For this exercise, 12 films that contain titanium were calculated with r2SCAN in VASP, and the table gives their density of states near the Fermi level, work function and mean nearest-neighbour distance.

\begin{tabular}{lrrrrr}
\hline
crystal & crystal structure & film & DOS within 0.2 eV of the Fermi level (states/eV per atom) & work function (eV) & mean nearest-neighbour distance (Å) \\
\hline
HfTiN(010) & Cmmm & 14.9 Å & 0.705 & 3.60 & 2.1281 \\
Ti2N(001) & rutile & 6.0 Å & 0.969 & 3.07 & 1.9740 \\
Ti2Mo3(100) & C2/m & 19.0 Å & 0.982 & 3.46 & 2.6259 \\
ZrTi2(11-20) & P-6m2 & 4.7 Å & 1.347 & 3.45 & 2.7572 \\
TiAl2(001) & I4\_1/amd & 12.1 Å & 0.456 & 4.35 & 2.7235 \\
TiSi(001) & Pnma & 7.4 Å & 0.970 & 4.11 & 2.4502 \\
TiAlN2(11-20) & R-3m & 5.8 Å & 0.395 & 4.06 & 1.9617 \\
TiAu4(110) & I4/m & 9.1 Å & 0.699 & 4.89 & 2.7748 \\
HfTiC(010) & Cmmm & 7.6 Å & 0.787 & 3.50 & 2.1700 \\
TiCu2(001) & Cmcm & 8.7 Å & 0.619 & 4.61 & 2.5477 \\
TiRuO4(100) & P-42\_1m & 7.0 Å & 0.711 & 6.49 & 1.8647 \\
TiMoP2(010) & Imm2 & 8.2 Å & 0.593 & 4.65 & 2.4109 \\
\hline
\end{tabular}

In this set, no crystal has a mean nearest-neighbour distance above that of TiAu4(110) (2.7748 Å), and none has one below that of TiRuO4(100) (1.8647 Å). In this table, the density of states near the Fermi level and the mean nearest-neighbour distance show no clear relation. Ti2N(001) and Ti2Mo3(100) have nearly the same density of states near the Fermi level (0.969 states/eV per atom and 0.982 states/eV per atom), but clearly different mean nearest-neighbour distances (1.9740 Å and 2.6259 Å).